### Data on films with (110) faces: surface energy and mean nearest-neighbour distance

The values in this table are calculated surface energy and mean nearest-neighbour distance for 12 films with (110) faces, obtained with PET-OMat-S as implemented in UPET 0.3.1.

| crystal | crystal structure | film | surface energy (J/m²) | mean nearest-neighbour distance (Å) |
|---|---|---|---|---|
| KCl(110) | CsCl type | 8.1 Å | 0.18 | 3.291 |
| La2GaIn(110) | P4/mmm | 10.7 Å | 0.69 | 3.277 |
| Au(110) | fcc | 8.7 Å | 0.84 | 2.849 |
| Pb2SeS(110) | P4/mmm | 12.0 Å | 0.12 | 2.813 |
| LiMgSb(110) | half-Heusler | 6.7 Å | 0.46 | 2.682 |
| Ti2AlCu(110) | Pmmm | 9.2 Å | 1.62 | 2.629 |
| Li2InNi(110) | F-43m | 4.3 Å | 0.78 | 2.558 |
| Li3As(110) | Fm-3m | 6.5 Å | 0.69 | 2.530 |
| Fe4Co(110) | I4/m | 9.0 Å | 2.59 | 2.431 |
| TaNbN2(110) | Cmc2_1 | 8.2 Å | 2.61 | 2.150 |
| TiCrN2(110) | P4/mmm | 4.2 Å | 0.94 | 2.020 |
| GaN(110) | zinc blende | 4.8 Å | 1.80 | 1.895 |

The mean nearest-neighbour distance and the surface energy tend to move in opposite directions: a larger mean nearest-neighbour distance usually goes with a lower surface energy. Au(110) and Li3As(110) go against this tendency. The mean nearest-neighbour distance of Au(110) is larger (2.849 Å against 2.530 Å), yet its surface energy is higher: 0.84 J/m² against 0.69 J/m². The 3 crystals that contain nitrogen have a mean surface energy of 1.78 J/m², the others one of 0.89 J/m². The highest surface energy in the table belongs to TaNbN2(110), at 2.61 J/m², and the lowest to Pb2SeS(110), at 0.12 J/m².